Crystals that contain strontium compared by minimum direct gaps

We calculated the minimum direct gaps for 9 crystals that contain strontium, using LDA in SIESTA, and collected the results in the table that follows. All crystal structures had been relaxed with PBEsol before these calculations were run. The mean atomic mass column is different from the others, since it comes straight from the formula rather than from any calculation.

```
crystal	structure	minimum direct gap (eV)	mean atomic mass (u)
SrCaHf2O6	P4/mmm	3.634	58
Sr2ZrHfO6	P4/mmm	3.620	54
SrSc2HfO6	R32	2.846	45
SrHfO3	P4mm	3.886	63
SrHfO3	cubic perovskite	3.883	63
SrHfO3	Pnma	4.130	63
SrMoO4	I4_1/a	3.580	41
Sr2ZrHfO6	P4mm	3.648	54
BaSrZr2O6	P4/mmm	3.165	50
```

If you run down the column, SrHfO3 (Pnma) has the largest minimum direct gap at 4.130 eV, and SrSc2HfO6 has the smallest at 2.846 eV. Looking across the table, a higher mean atomic mass tends to come with a larger minimum direct gap. The tendency does not hold for every pair. SrCaHf2O6 has the higher mean atomic mass (58 u against 54 u for Sr2ZrHfO6 (P4mm)), yet its minimum direct gap of 3.634 eV is smaller than that of Sr2ZrHfO6 (P4mm), at 3.648 eV.

Whether all of these crystals can be made is not something this kind of calculation shows, and some of them exist only on paper.